Calculated lattice parameter c, Poisson's ratio and band gap for crystals of space group P31m that contain nitrogen

This table covers 6 crystals of space group P31m that contain nitrogen. Their lattice parameter c, Poisson's ratio and band gap come from GFN1-xTB calculations run in tblite.

| crystal | c (Å) | Poisson's ratio | band gap (eV) |
|---|---|---|---|
| B6AsP2N3 | 4.8855 | 0.20 | 0.70 |
| B6As2PN3 | 4.9152 | 0.24 | 0.30 |
| B6AsN5 | 4.4512 | 0.17 | 4.61 |
| B6PN5 | 4.4121 | 0.16 | 5.41 |
| B6As5N | 5.2860 | 0.17 | 2.06 |
| B6P5N | 5.1508 | 0.17 | 2.44 |

The Poisson's ratio ranges from 0.16 for B6PN5 to 0.24 for B6As2PN3. As the band gap increases, the Poisson's ratio mostly decreases.